### Computed band gaps of crystals of four elements

This log entry collects the band gaps of 8 crystals of four elements, calculated at the PBE level in VASP. Before these calculations, all crystal structures had been relaxed with r2SCAN. Unlike the other columns, the mean atomic mass was not obtained from the calculations. It follows from the formula.

| crystal | structure | mean atomic mass (u) | band gap (eV) |
|---|---|---|---|
| Sr2ScNbO6 | P4/mmm | 40.91 | 0.8 |
| WMo2TeO12 | P4 | 43.46 | 0.7 |
| Ba4Zr3TiO12 | P4/mmm | 53.14 | 1.9 |
| ZnCdSnO3 | Pmm2 | 57.42 | 0.5 |
| HfNbCN | P2/m | 74.35 | 0.0 |
| HfNbCN | P2_1/m | 74.35 | 0.0 |
| Cu2Pt2TeS3 | I4/mmm | 92.63 | 0.0 |
| Cs2SnI5Br | I4mm | 122.10 | 0.3 |

On the whole, mean atomic mass and band gap move in opposite directions. Where the mean atomic mass is higher, the band gap is mostly smaller. An exception is Cs2SnI5Br against HfNbCN (P2/m). Its mean atomic mass is higher (122.10 u against 74.35 u), yet its band gap is larger (0.3 eV against 0.0 eV). Those that contain oxygen, 4 in number, average a band gap of 1.0 eV. For the other crystals the mean is 0.1 eV.

With PBE, calculated band gaps tend to come out smaller than measured values.